### Results for films that contain aluminium: surface energy, band gap and mean nearest-neighbour distance

What follows is a table of 6 films that contain aluminium together with their surface energy, band gap and mean nearest-neighbour distance, each value calculated with optB88-vdW in CP2K 2026.2.

| crystal | crystal structure | film | surface energy (J/m²) | band gap (eV) | mean nearest-neighbour distance (Å) |
|---|---|---|---|---|---|
| AlNi(110) | CsCl type | 16.4 Å | 1.674 | 0.000 | 2.48 |
| AlInSbN(11-20) | P3m1 | 3.9 Å | 0.300 | 1.379 | 2.08 |
| AlGaAsN(11-20) | P3m1 | 3.6 Å | 0.269 | 2.133 | 1.97 |
| Al2Cu(101) | I4/mcm | 5.6 Å | 1.076 | 0.000 | 2.50 |
| Al4SbAs2P(010) | Cm | 4.1 Å | 0.683 | 2.003 | 2.40 |
| InAlSb2(11-20) | P3m1 | 8.9 Å | 0.466 | 1.038 | 2.74 |

Comparing the columns shows that a smaller band gap mostly accompanies a larger mean nearest-neighbour distance, even if the pattern has exceptions. A counterexample appears with InAlSb2(11-20) and AlNi(110): with 2.74 Å against 2.48 Å, InAlSb2(11-20) has the larger mean nearest-neighbour distance, and still its band gap is larger, at 1.038 eV compared with 0.000 eV. Looking at the mean nearest-neighbour distance column, InAlSb2(11-20) stands at the top with 2.74 Å, whereas AlGaAsN(11-20), at 1.97 Å, has the smallest mean nearest-neighbour distance of the table.